Crystals that contain fluorine: band gap and formation energy

For 8 crystals that contain fluorine, the table gives the band gap and formation energy. The calculations used LDA as implemented in CP2K 2026.2.

```
crystal   structure  band gap (eV)  formation energy (eV/atom)
Al2GaF9       P-3m1            6.2                      −3.423
Mg3CdF8        Pmmm            4.5                      −3.263
Na2MnF4      I4/mmm            0.8                      −2.630
BiOF           R-3m            2.7                      −1.860
Sn2NClF4       Pmmm            0.0                      −1.255
Sn2BrNF4       Pmmm            0.0                      −1.165
SiPbN2F2       Cmmm            0.0                      −1.041
Ni2NF         P-4m2            0.0                      −0.628
```

There is a tendency for the band gap to decrease as the formation energy increases. Compare BiOF and Na2MnF4. The formation energy is −1.860 eV/atom for BiOF and −2.630 eV/atom for Na2MnF4. The band gap of BiOF, 2.7 eV, is nevertheless larger than that of Na2MnF4, 0.8 eV. For the 4 crystals that contain nitrogen, the mean formation energy is −1.022 eV/atom, against −2.794 eV/atom for the rest.